**Electron affinity, ionisation energy and band gap of films that contain arsenic**

The table below lists the electron affinity, ionisation energy and band gap of 9 films that contain arsenic, all calculated with PBE in CP2K 2026.2. Before these calculations, the structures had been relaxed with a different method, PBEsol.

```
crystal           crystal structure   film  electron affinity (eV)  ionisation energy (eV)  band gap (eV)
Al4AsP3(010)                     Cm  3.9 Å                    3.77                   5.966          2.196
Al2AsP(11-20)                  P3m1  9.8 Å                    4.02                   5.706          1.688
Al2InAsP2(11-20)               P3m1  8.0 Å                    4.23                   5.485          1.251
GaAlAs2(11-20)                  R3m  4.0 Å                    3.75                   5.463          1.712
Al5As3P2(010)                    Cm  5.9 Å                    5.06                   5.350          0.295
Al2In3SbAs4(010)                 Cm  6.4 Å                    4.73                   5.039          0.311
In3As2N(11-20)                 P3m1  6.0 Å                    4.46                   4.849          0.392
Al2Ga3Sb4As(100)               Imm2  8.6 Å                    4.14                   4.679          0.536
BaSrHgAs2(11-20)               P3m1  9.2 Å                    2.98                   3.828          0.851
```

The electron affinity and the band gap tend to run against each other. Where the electron affinity is larger, the band gap is mostly smaller. One exception is Al4AsP3(010) compared with BaSrHgAs2(11-20). Although the electron affinity of Al4AsP3(010) is larger, at 3.77 eV against 2.98 eV, its band gap of 2.196 eV is larger than the 0.851 eV of BaSrHgAs2(11-20). If we separate out the 3 crystals that contain indium, their mean electron affinity is 4.47 eV, against 3.95 eV for the rest. No crystal in the table exceeds Al5As3P2(010) in electron affinity, which reaches 5.06 eV there, and none falls below BaSrHgAs2(11-20), at 2.98 eV.